# Electron affinity, minimum direct gap and ionisation energy of films that contain zinc

This section reports calculated electron affinity, minimum direct gap and ionisation energy for 14 films that contain zinc. All values come from PW91 calculations carried out in GPAW. The geometries used here are not relaxed with the same method as the properties. They come from an earlier relaxation with PBE.

\begin{tabular}{lrrrrr}
\hline
crystal & crystal structure & film & electron affinity (eV) & minimum direct gap (eV) & ionisation energy (eV) \\
\hline
MgZnTe2(11-20) & P3m1 & 11.2 Å & 3.57 & 2.02 & 5.59 \\
ZnCd3Te2Se2(010) & Cm & 11.1 Å & 4.18 & 1.28 & 5.46 \\
ZnCdSeS(11-20) & P3m1 & 6.2 Å & 4.01 & 2.04 & 6.06 \\
ZnTe(10-10) & wurtzite & 11.3 Å & 3.73 & 1.55 & 5.27 \\
MgZnO2(010) & Pmc2\_1 & 17.0 Å & 4.34 & 2.06 & 6.40 \\
K4ZnP2(11-20) & R-3m & 14.2 Å & 2.34 & 0.46 & 2.79 \\
CdZnS2(10-10) & P6\_3mc & 3.5 Å & 3.73 & 2.13 & 5.85 \\
ZnSiP2(110) & I-42d & 17.2 Å & 4.65 & 1.14 & 5.58 \\
MgZn3Se2S2(11-20) & P3m1 & 4.0 Å & 3.15 & 3.06 & 6.22 \\
ZnF2(001) & rutile & 7.9 Å & 4.24 & 3.65 & 7.76 \\
ZnCd2SeS2(010) & Imm2 & 6.2 Å & 4.18 & 1.55 & 5.73 \\
MgZnCd2Te4(010) & Cm & 6.9 Å & 3.67 & 1.74 & 5.41 \\
MgZnSe2(11-20) & P3m1 & 8.3 Å & 3.79 & 2.35 & 6.14 \\
Zn2TeSe(11-20) & R3m & 6.3 Å & 3.79 & 1.72 & 5.51 \\
\hline
\end{tabular}

There is a general tendency for the ionisation energy to be higher where the minimum direct gap is larger, although the pattern is not strict. An exception is MgZnCd2Te4(010) compared with ZnSiP2(110): although the minimum direct gap of MgZnCd2Te4(010) is larger (1.74 eV against 1.14 eV), its ionisation energy is lower (5.41 eV against 5.58 eV). In terms of minimum direct gap, ZnF2(001) (3.65 eV) and K4ZnP2(11-20) (0.46 eV) mark the two ends of the range.